### On the volume per atom, formation energy and density of crystals that contain hafnium

We calculated the volume per atom, formation energy and density of 8 crystals that contain hafnium with SOGGA11, running VASP, and the values are set out in the table below.

```
crystal  structure  volume per atom (Å³)  formation energy (eV/atom)  density (g/cm³)
Hf3SnS8         P2                  22.6                     −1.0878            5.579
Hf3P4         C2/m                  21.1                     −1.2384            7.419
Hf3As4        C2/m                  23.0                     −1.0643            8.623
Hf3SnO8         P2                  12.4                     −2.7398            8.734
Hf3N4         C2/m                  13.2                     −1.7087           10.646
HfWSiC         R3m                  14.7                     −0.4554           11.348
HfN      NiAs type                  11.6                     −1.8129           13.795
HfN      rock salt                  11.6                     −1.8618           13.834
```

In most cases, a crystal with a higher density than another had a smaller volume per atom. An exception was found in HfWSiC and Hf3SnO8. Although the density was higher for HfWSiC (11.348 g/cm³) than for Hf3SnO8 (8.734 g/cm³), the volume per atom of HfWSiC was larger: 14.7 Å³ against 12.4 Å³. The higher density of HfWSiC came from its heavier atoms. Their mean mass of 100.61 u exceeded the 65.18 u of Hf3SnO8 by enough to outweigh the larger volume per atom of HfWSiC, as density is the mean atomic mass divided by that volume. The series Hf3N4 13.2 Å³, Hf3P4 21.1 Å³, Hf3As4 23.0 Å³ showed a steady rise of the volume per atom as one element was replaced by the next one down its group.